Here are 17 point defects in crystals that contain indium, and for each one we've got the maximum shift of a host atom, outward shift of the neighbours and defect formation energy, computed with PET-OMAD-S+D3(BJ) using UPET 0.3.1.

| crystal | crystal structure | defect | max. shift of a host atom (Å) | mean outward shift of neighbours (Å) | defect formation energy (eV) |
|---|---|---|---|---|---|
| GaIn2N3 | Pm | N vacancy (site 4 of 6), cell of 23 atoms | 0.21 | -0.023 | 1.766 |
| AlGa2InS6 | R3 | S vacancy (site 2 of 2), cell of 29 atoms | 1.08 | -0.088 | 2.663 |
| InSbTe2Se | – | Te vacancy (next to 3 Sb), sheet, cell of 34 atoms | 0.40 | -0.068 | 1.135 |
| InAgSe2 | I-42d | In-on-Ag antisite, cell of 32 atoms | 0.16 | 0.068 | 0.375 |
| AlGaInP3 | Imm2 | P vacancy (next to 2 Al and 2 Ga), cell of 29 atoms | 0.23 | -0.215 | 3.459 |
| In4TeSeS2 | P3m1 | Te vacancy, −1.5% biaxial strain in the (0001) plane, cell of 31 atoms | 0.44 | -0.420 | 1.243 |
| InAlSb2 | I-42d | In vacancy, cell of 31 atoms | 0.52 | -0.508 | 2.280 |
| AlGa2InO6 | R3 | Ga-on-Al antisite, cell of 40 atoms | 0.06 | 0.051 | 2.865 |
| In4Se3S | P3m1 | S vacancy, cell of 31 atoms | 0.30 | -0.299 | 2.717 |
| GaInN2 | R3m | In-on-Ga antisite, cell of 28 atoms | 0.16 | 0.163 | 0.948 |
| In2AsP | Pm | As vacancy (site 2 of 3), cell of 23 atoms | 0.67 | -0.257 | 2.215 |
| ScInN2 | R-3m | N vacancy (next to 6 In), cell of 31 atoms | 0.01 | -0.002 | 1.513 |
| Ba3In2SeO5 | P4/mmm | Ba vacancy (12-fold site), cell of 32 atoms | 0.36 | 0.153 | 7.790 |
| AlGaInSb3 | P3m1 | In vacancy, cell of 23 atoms | 0.58 | -0.550 | 1.751 |
| GaIn3Sb4 | Amm2 | Ga vacancy, cell of 31 atoms | 0.53 | -0.436 | 1.879 |
| AlInS3 | R3c | Al vacancy, cell of 29 atoms | 0.35 | 0.003 | 5.748 |
| Al2In3As2P3 | Cm | In vacancy (site 1 of 3), cell of 29 atoms | 0.59 | -0.478 | 3.526 |

Of all the crystals listed, the In-on-Ga antisite in GaInN2 comes out with the largest outward shift of the neighbours, 0.163 Å, while the In vacancy in AlGaInSb3 has the smallest, -0.550 Å. Maximum shift of a host atom and outward shift of the neighbours mostly pull in opposite directions in this table. The S vacancy in AlGa2InS6 and the In vacancy in InAlSb2 don't follow the trend. The maximum shift of a host atom of the S vacancy in AlGa2InS6 is 1.08 Å, that of the In vacancy in InAlSb2 0.52 Å, yet the S vacancy in AlGa2InS6 has the larger outward shift of the neighbours: -0.088 Å against -0.508 Å. Likewise, for the Ba vacancy in Ba3In2SeO5 and the N vacancy in GaIn2N3 the maximum shift of a host atom is larger for the Ba vacancy in Ba3In2SeO5 (0.36 Å vs. 0.21 Å), while the outward shift of the neighbours of the Ba vacancy in Ba3In2SeO5 is larger, 0.153 Å against -0.023 Å. Take the 4 crystals that contain antimony: mean outward shift of the neighbours -0.391 Å. The others: mean outward shift of the neighbours -0.103 Å.